For 7 single layers, the minimum direct gap and mean nearest-neighbour distance below were calculated with LDA in Quantum ESPRESSO 7.5.

| crystal | minimum direct gap (eV) | mean nearest-neighbour distance (Å) |
|---|---|---|
| Sb2TeSe2 | 0.93 | 2.87 |
| ZrSe2 | 1.01 | 2.65 |
| In2TeSe | 1.06 | 2.70 |
| Ga2TeSe | 1.17 | 2.47 |
| PtTeSe | 1.21 | 2.57 |
| Al2TeSe | 1.84 | 2.53 |
| AlN | 3.73 | 1.78 |

- The minimum direct gap ranges from 0.93 eV for Sb2TeSe2 to 3.73 eV for AlN.
- Where the mean nearest-neighbour distance is larger, the minimum direct gap tends to be smaller.
- In2TeSe breaks this tendency: its mean nearest-neighbour distance is larger than that of ZrSe2 (2.70 Å against 2.65 Å), yet its minimum direct gap is larger (1.06 eV against 1.01 eV).